We calculated the minimum direct gap, mean nearest-neighbour distance and surface energy of 9 films with (100) faces with PBEsol, using VASP. The results are summarized in the table.

| crystal | crystal structure | film | minimum direct gap (eV) | mean nearest-neighbour distance (Å) | surface energy (J/m²) |
|---|---|---|---|---|---|
| NaNO2(100) | Imm2 | 3.5 Å | 2.92 | 1.5223 | 0.158 |
| AlGaO3(100) | C2/m | 17.5 Å | 3.14 | 1.8450 | 0.777 |
| ZrHfO4(100) | Cmmm | 6.8 Å | 3.97 | 1.9846 | 0.868 |
| Si2Ge2SnC(100) | Imm2 | 3.8 Å | 1.16 | 2.0460 | 0.902 |
| MgCdF4(100) | Cmmm | 3.5 Å | 2.96 | 2.0766 | 0.779 |
| Mg2CdO3(100) | C2/m | 6.6 Å | 1.94 | 2.1209 | 0.685 |
| Al4GaP5(100) | Imm2 | 3.9 Å | 2.16 | 2.2897 | 0.792 |
| ZrSeO(100) | P4/nmm | 7.3 Å | 1.13 | 2.3264 | 1.077 |
| Ga2InSbP2(100) | I-4m2 | 4.1 Å | 0.78 | 2.3990 | 0.534 |

As a rule, the minimum direct gap is smaller where the mean nearest-neighbour distance is larger, though the trend is not strict. The trend does not hold for ZrHfO4(100) and NaNO2(100). Although ZrHfO4(100) has a larger mean nearest-neighbour distance (1.9846 Å versus 1.5223 Å), its minimum direct gap is larger, at 3.97 eV compared with 2.92 eV. For Si2Ge2SnC(100) and MgCdF4(100), the mean nearest-neighbour distance is almost the same (2.0460 Å against 2.0766 Å), whereas the minimum direct gap differs clearly (1.16 eV against 2.96 eV). The mean nearest-neighbour distance ranges from 1.5223 Å for NaNO2(100) to 2.3990 Å for Ga2InSbP2(100).